## Calculated density of states near the Fermi level, lattice parameter a and Fermi velocity of crystals of the CsCl type

Take 14 crystals of the CsCl type. Their density of states near the Fermi level, lattice parameter a and Fermi velocity, as listed below, were obtained from r2SCAN calculations in the unnamed plane-wave code.

```
crystal  DOS within 0.2 eV of the Fermi level (states/eV per atom)  a (Å)  mean Fermi velocity (×10⁵ m/s)
BaZn                                                         0.740  4.080                             6.3
PbTe                                                         0.549  3.988                             5.7
TlBi                                                         0.593  3.955                            10.9
PbSe                                                         0.365  3.765                             4.3
ThGa                                                         1.260  3.698                             4.4
GeSe                                                         0.558  3.460                             7.4
MgTi                                                         0.757  3.349                             2.3
TiNb                                                         1.952  3.260                             3.9
NbW                                                          0.603  3.227                             8.0
TaW                                                          0.707  3.226                             6.9
AgRu                                                         1.511  3.126                             3.6
VW                                                           0.819  3.066                             5.8
TiNi                                                         1.245  2.990                             3.7
TiFe                                                         0.188  2.938                             6.0
```

The density of states near the Fermi level and the lattice parameter a do not track each other here. Knowing one tells you little about the other. In the table, BaZn has the largest lattice parameter a. That value is 4.080 Å. At the other end sits TiFe, with 2.938 Å. Look at the 4 crystals that contain titanium. On average their lattice parameter a is 3.134 Å. For the rest it is 3.559 Å.